## Single layers that contain sulfur: calculated band gap and mean nearest-neighbour distance

The table lists the band gap and mean nearest-neighbour distance of 7 single layers that contain sulfur, calculated with PBEsol+D3(BJ) in GPAW 26.7.0.

```
crystal    band gap (eV)  mean nearest-neighbour distance (Å)
Sn3Te2S4            0.73                                 2.62
Sn3TeSeS4           0.93                                 2.60
Sn3Se2S4            1.23                                 2.58
In2SeS              1.93                                 2.56
Ga2SeS              2.35                                 2.40
Al2SeS              2.01                                 2.37
GaS                 2.67                                 2.34
```

The values of mean nearest-neighbour distance span from 2.62 Å for Sn3Te2S4 down to 2.34 Å for GaS. Most crystals with a larger band gap show a smaller mean nearest-neighbour distance. Ga2SeS and Al2SeS are one exception to this tendency: Ga2SeS has the larger band gap (2.35 eV against 2.01 eV), yet its mean nearest-neighbour distance is larger (2.40 Å against 2.37 Å).